**Crystals of three elements: density and mean nearest-neighbour distance**

This table lists the density and mean nearest-neighbour distance of 12 crystals of three elements, which I calculated with PET-MAD-S 1.6 in UPET. Unlike the other columns, the mean atomic mass needs no calculation beyond the formula.

| crystal | structure | density (g/cm³) | mean nearest-neighbour distance (Å) | mean atomic mass (u) |
|---|---|---|---|---|
| Cd2HgF6 | Immm | 7.4 | 2.34 | 59.9 |
| Al5Ga3As8 | P1 | 4.3 | 2.46 | 59.0 |
| AlIn3P4 | P-43m | 4.2 | 2.45 | 61.9 |
| AlGa5N6 | P3m1 | 5.7 | 1.93 | 38.3 |
| SrLa2In | Heusler | 6.0 | 3.51 | 120.1 |
| YCuO2 | R-3m | 5.0 | 1.93 | 46.1 |
| HgRu2Si | P4/mmm | 12.3 | 2.59 | 107.7 |
| HfSi2N4 | Cc | 6.5 | 1.76 | 41.5 |
| MnRuP2 | P2_1/m | 7.4 | 2.27 | 54.5 |
| Li2SnO3 | Cmc2_1 | 4.2 | 1.94 | 30.1 |
| Ru2AsP | Pmc2_1 | 8.8 | 2.32 | 77.0 |
| In2TeSe | R-3m | 6.5 | 3.00 | 109.1 |

On the whole, a higher mean atomic mass goes with a larger mean nearest-neighbour distance in this table. This does not hold for Ru2AsP and Al5Ga3As8: Ru2AsP has the higher mean atomic mass of the two, 77.0 u against 59.0 u, and still the smaller mean nearest-neighbour distance, 2.32 Å against 2.46 Å. I find the largest mean nearest-neighbour distance for SrLa2In (3.51 Å) and the smallest mean nearest-neighbour distance for HfSi2N4 (1.76 Å).